**Density and mean nearest-neighbour distance of crystals that contain platinum**

For 11 crystals that contain platinum the table gives density and mean nearest-neighbour distance. The numbers were calculated with PET-OMat-S, run in UPET. Mean atomic mass is read off the composition, so it is not a result of the runs.

| crystal | structure | density (g/cm³) | mean nearest-neighbour distance (Å) | mean atomic mass (u) |
|---|---|---|---|---|
| CoPtSi4 | C2/m | 7.0 | 2.341 | 61.1 |
| CoNi4Pt3Si8 | Pm | 8.6 | 2.326 | 69.0 |
| Sr2LiPt | Cm | 4.8 | 2.895 | 94.3 |
| Cu3Pt | P-6m2 | 12.3 | 2.574 | 96.4 |
| Ga2Pt | antifluorite | 10.2 | 2.607 | 111.5 |
| FeNi7Pt6 | P4/mmm | 14.9 | 2.563 | 116.9 |
| NbPtIrMo5 | Pmm2 | 12.5 | 2.568 | 120.0 |
| ZrPt | CsCl type | 12.6 | 2.906 | 143.2 |
| PtTe | wurtzite | 9.8 | 2.613 | 161.3 |
| PtTe | NiAs type | 12.0 | 2.831 | 161.3 |
| PdPt3 | P4/mmm | 18.5 | 2.795 | 172.9 |

The highest density belongs to PdPt3, at 18.5 g/cm³, and the lowest density to Sr2LiPt, at 4.8 g/cm³. Sort by density and the mean atomic mass mostly climbs along, though a few crystals step out of line. Compare FeNi7Pt6 and PtTe (wurtzite). The density of FeNi7Pt6 is higher (14.9 g/cm³ against 9.8 g/cm³), but its mean atomic mass is lower (116.9 u against 161.3 u). Compared with FeNi7Pt6, PtTe (wurtzite) has heavier atoms but a lower density. Each atom in PtTe (wurtzite) takes up 27.4 Å³, against 13.1 Å³ in FeNi7Pt6. With density equal to mean atomic mass over volume per atom, the larger volume explains the result.